### Calculated effective electron mass and mean nearest-neighbour distance of crystals that contain barium

For 10 crystals that contain barium, the table gives the effective electron mass and mean nearest-neighbour distance as calculated with revPBE in SIESTA. Mean atomic masses are given by the formula of each crystal and are not calculated results.

| crystal | electron mass (mₑ) | mean nearest-neighbour distance (Å) | mean atomic mass (u) |
|---|---|---|---|
| Ba2SrTi3O9 (P4mm) | 0.65 | 2.088 | 43.32 |
| BaCaTi2O6 (Cmcm) | 0.61 | 2.133 | 36.91 |
| BaPdF4 (I4/mcm) | 1.99 | 2.143 | 53.29 |
| BaSr2Ti3O9 (Cmmm) | 0.59 | 2.151 | 40.01 |
| BaSrTi2O6 (P4/mmm) | 0.60 | 2.154 | 41.67 |
| Ba2TiSnO6 (P4/mmm) | 0.37 | 2.206 | 53.72 |
| Ba2HfTiO6 (P4/mmm) | 0.70 | 2.212 | 59.70 |
| BaZrO3 (cubic perovskite) | 0.51 | 2.302 | 55.31 |
| BaCuOF (P4/nmm) | 0.45 | 2.436 | 58.97 |
| BaAg2SnS4 (I222) | 0.35 | 2.589 | 75.00 |

The effective electron mass ranges from 0.35 mₑ for BaAg2SnS4 to 1.99 mₑ for BaPdF4. Crystals with a larger effective electron mass tend to have a smaller mean nearest-neighbour distance, though not without exception. Compare Ba2HfTiO6 and BaSr2Ti3O9: the first has the larger effective electron mass, 0.70 mₑ against 0.59 mₑ, but its mean nearest-neighbour distance is larger, 2.212 Å against 2.151 Å.